## Point defects in crystals that contain gallium: maximum gap near the Fermi level and defect formation energy

Calculations with PBE in the unnamed code supplied the maximum gap near the Fermi level and defect formation energy shown for the 8 point defects in crystals that contain gallium in this table.

| crystal | crystal structure | defect | max. gap near the Fermi level (eV) | defect formation energy (eV) |
|---|---|---|---|---|
| Al3Ga2InN6 | P3m1 | Al-on-In antisite, cell of 48 atoms | 1.771 | −3.6 |
| GaB5As6 | Cm | Ga-on-B antisite (site 4 of 5), cell of 36 atoms | 0.437 | 0.5 |
| GaCuTe2 | I-42d | Te interstitial, cell of 33 atoms | 0.252 | 2.3 |
| AlGaIn2N4 | Pm | N vacancy (site 3 of 4), cell of 31 atoms | 1.716 | 2.3 |
| GaCuSeS | Cc | S vacancy, +0.75% biaxial strain in the (001) plane, cell of 31 atoms | 0.557 | 2.5 |
| Al3GaIn2P6 | Cm | P vacancy (site 4 of 4), cell of 35 atoms | 0.916 | 2.8 |
| InGaZnO4 | R3m | O vacancy (next to 1 Ga), +0.8% biaxial strain in the (0001) plane, cell of 27 atoms | 0.403 | 4.1 |
| ScGaO3 | Cm | O vacancy (next to 1 Ga and 3 Sc), cell of 29 atoms | 1.850 | 5.5 |

Within this table there is no discernible connection between the defect formation energy and the maximum gap near the Fermi level. Separating out the 3 crystals that contain aluminium gives a mean defect formation energy of 0.5 eV for that group and 3.0 eV for the remainder. At 5.5 eV, the defect formation energy of the O vacancy in ScGaO3 is the highest listed, whereas that of the Al-on-In antisite in Al3Ga2InN6, at −3.6 eV, is the lowest. The defects are neutral, and their energies refer to atoms exchanged with the pure elements.